Crystals of space group R-3m: c/a ratio, volume per atom and density

Using the unnamed code with PBEsol, the c/a ratio, volume per atom and density of 15 crystals of space group R-3m were calculated, and they are listed in the following table. The mean atomic mass is taken from the formula, so it is not an output of the calculations.

| crystal | c/a | mean atomic mass (u) | volume per atom (Å³) | density (g/cm³) |
|---|---|---|---|---|
| MgO | 20.01 | 20.15 | 9.44 | 3.54 |
| Mg | 7.36 | 24.30 | 22.58 | 1.79 |
| Li | 7.32 | 6.94 | 20.22 | 0.57 |
| Re | 7.25 | 186.21 | 14.56 | 21.24 |
| CoPdO2 | 6.25 | 49.34 | 10.10 | 8.13 |
| CrPdO2 | 6.14 | 47.60 | 11.23 | 7.04 |
| RhAgO2 | 6.08 | 60.69 | 12.50 | 8.06 |
| TiAgTe2 | 6.06 | 102.73 | 22.93 | 7.44 |
| CuCrO2 | 5.71 | 36.88 | 10.73 | 5.71 |
| CoCuTe2 | 5.03 | 94.42 | 18.45 | 8.50 |
| YOF | 4.99 | 41.30 | 12.90 | 5.32 |
| TaCo3 | 3.63 | 89.44 | 11.55 | 12.86 |
| YAl3 | 3.44 | 42.46 | 18.99 | 3.71 |
| B6As | 1.93 | 19.97 | 9.16 | 3.62 |
| GeP3 | 1.34 | 41.39 | 16.98 | 4.05 |

The c/a ratio ranges from 1.34 for GeP3 to 20.01 for MgO. Comparing the c/a ratio with the density across the table reveals no clear pattern.